**Log entry: defect formation energy and density of states near the Fermi level of silicon vacancies in crystals that contain silicon**

Below are the defect formation energy and density of states near the Fermi level for 9 silicon vacancies in crystals that contain silicon. I computed every value with r2SCAN in VASP 6.6.1.

```
crystal,crystal structure,defect,defect formation energy (eV),DOS within 0.4 eV of the Fermi level (states/eV per atom)
La2CuIr4Si3,P-4m2,"Si vacancy (5-fold site), cell of 29 atoms",3.762,0.4
Si4GeC,P3m1,"Si vacancy (site 2 of 4), cell of 23 atoms",3.490,0.2
Pt8Si3Ge,C2/m,"Si vacancy (site 2 of 2), cell of 23 atoms",2.871,0.3
HfTi7Si8,Pm,"Si vacancy (site 1 of 8), cell of 31 atoms",2.735,0.5
TaSi2,P6_222,"Si vacancy (site 1 of 2), cell of 26 atoms",2.105,0.3
LaIrSi3,I4mm,"Si vacancy (5-fold site), cell of 44 atoms",1.886,0.3
Ti3NbSi4,Pmmm,"Si vacancy (next to 4 Si and 8 Ti), cell of 31 atoms",1.880,0.6
Pd6Si2Ge,P-62m,"Si vacancy, cell of 26 atoms",1.609,0.3
TiNbSi4,Amm2,"Si vacancy (site 2 of 4), cell of 29 atoms",-0.377,0.3
```

Sorting by the defect formation energy does not bring the density of states near the Fermi level into any recognisable order. I split the table: the 3 crystals that contain titanium average 1.413 eV in defect formation energy, the remaining ones 2.620 eV.

The defects here are neutral. Their energies refer to exchanging atoms with the pure elements.